## Minimum direct gaps of crystals that contain arsenic: calculated values

For 16 crystals that contain arsenic, the minimum direct gaps were computed with HSEsol in the unnamed plane-wave code, and the results appear in the table. The atomic positions and cells came from an earlier relaxation with r2SCAN. Unlike the other columns, the mean atomic mass required no calculation beyond the formula.

```
crystal      structure  mean atomic mass (u)  minimum direct gap (eV)
GaIn2As3         I-4m2                 87.35                      0.4
Ga2In4As3P3       P3m1                 76.37                      0.7
AlGaIn4As6          Cm                 83.79                      0.7
Al2SbAs           Pmm2                 62.66                      1.5
CdGeAs2          I-42d                 83.72                      0.4
Ga3InAsP3         Amm2                 61.48                      1.6
Ga5Sb3As2         Imm2                 86.37                      0.5
In3As2P           P3m1                 87.55                      0.5
Ga2SbAs           Pmm2                 84.03                      0.6
Al3BAsP3          Pmm2                 32.45                      1.5
Al3GaAsP3         Pmm2                 39.81                      2.1
SrAgAs        P6_3/mmc                 90.14                      0.3
LaMnAsO         P4/nmm                 71.19                      1.7
Al3InAsP3         Pmm2                 45.45                      2.1
CaAgAs        P6_3/mmc                 74.29                      0.2
ZnSnAs2          P-4m2                 83.48                      0.4
```

The 5 crystals that contain aluminium had a mean minimum direct gap of 1.6 eV, the rest one of 0.7 eV. Crystals with a larger minimum direct gap mostly had a lower mean atomic mass. Not every pair followed this tendency. Ga5Sb3As2 had the larger minimum direct gap (0.5 eV against 0.2 eV for CaAgAs), yet its mean atomic mass was higher: 86.37 u against 74.29 u.